Table of maximum gap near the Fermi level, maximum shift of a host atom and defect formation energy for carbon vacancies in crystals that contain carbon

The table covers 7 carbon vacancies in crystals that contain carbon. For each one it lists the maximum gap near the Fermi level, maximum shift of a host atom and defect formation energy, as calculated in GPAW with PBEsol.

```
crystal    crystal structure                                                                                defect  max. gap near the Fermi level (eV)  max. shift of a host atom (Å)  defect formation energy (eV)
SiC                   P6_3mc                                             C vacancy (site 2 of 2), cell of 31 atoms                                 0.6                          0.099                           3.3
C                    diamond                                                           C vacancy, cell of 53 atoms                                 2.0                          0.118                           6.2
TiSiC2                   R3m                                   C vacancy (next to 1 Si and 3 Ti), cell of 27 atoms                                 0.5                          0.145                           1.2
Si2GeSnC4                 Pm                             C vacancy (next to 1 Ge, 1 Si and 2 Sn), cell of 31 atoms                                 0.8                          0.231                           1.0
B4C                     R-3m                                             C vacancy (2-fold site), cell of 29 atoms                                 1.1                          0.247                           0.5
AlInTeC                  R3m                                                           C vacancy, cell of 27 atoms                                 0.8                          0.738                          -0.2
SiC5                    P3m1  C vacancy (site 2 of 5), +0.75% biaxial strain in the (0001) plane, cell of 53 atoms                                 0.3                          1.521                           0.6
```

Here defect formation energy and maximum shift of a host atom tend to go in opposite directions: where the defect formation energy is higher, the maximum shift of a host atom is mostly smaller. A counterexample is the C vacancy in C, which has a higher defect formation energy than the C vacancy in SiC (6.2 eV against 3.3 eV) and still a maximum shift of a host atom that is larger (0.118 Å against 0.099 Å). The defects are neutral, and their energies are for atoms exchanged with the pure elements.